Mean nearest-neighbour distance, density of states near the Fermi level and density of crystals of space group I4/mmm

I calculated mean nearest-neighbour distance, density of states near the Fermi level and density for 14 crystals of space group I4/mmm with TPSS, using VASP 6.6.1. The results are collected in the table below. Unlike the other values, the mean atomic mass follows from the formula alone.

| crystal | mean nearest-neighbour distance (Å) | DOS within 0.2 eV of the Fermi level (states/eV per atom) | density (g/cm³) | mean atomic mass (u) |
|---|---|---|---|---|
| Zr2Cd | 3.0692 | 0.872 | 7.449 | 98.29 |
| Hf2Cd | 3.0503 | 0.655 | 12.177 | 156.46 |
| AgSn2 | 3.0402 | 0.395 | 8.158 | 115.10 |
| CuSn2 | 2.8538 | 0.388 | 7.855 | 100.32 |
| Ti2Cd | 2.8225 | 0.694 | 6.404 | 69.38 |
| Pt | 2.7366 | 1.145 | 20.905 | 195.08 |
| TaAl3 | 2.7148 | 0.156 | 6.924 | 65.47 |
| TaGa3 | 2.6831 | 0.195 | 10.395 | 97.53 |
| Ti2RuMo2 | 2.6627 | 0.495 | 8.550 | 77.74 |
| V2In | 2.6242 | 0.716 | 7.600 | 72.23 |
| MoSi2 | 2.5990 | 0.085 | 6.308 | 50.71 |
| TaNi3 | 2.5467 | 0.375 | 12.297 | 89.26 |
| SrCo2P2 | 2.3996 | 0.627 | 5.428 | 53.49 |
| HfCo2Si2 | 2.3489 | 0.466 | 8.973 | 70.51 |

Sorting by mean nearest-neighbour distance shows a tendency: the crystals with a larger mean nearest-neighbour distance mostly have a higher mean atomic mass. TaAl3 and TaNi3 are an exception. TaAl3 has the larger mean nearest-neighbour distance (2.7148 Å against 2.5467 Å). Yet its mean atomic mass is lower, at 65.47 u against 89.26 u.

I record a further deviation for Zr2Cd relative to Pt: the mean nearest-neighbour distance of Zr2Cd (3.0692 Å) is larger than that of Pt (2.7366 Å), whereas the mean atomic mass of Zr2Cd (98.29 u) is lower than that of Pt (195.08 u). The series Ti2Cd 2.8225 Å, Zr2Cd 3.0692 Å, Hf2Cd 3.0503 Å shows no steady trend of the mean nearest-neighbour distance down the group.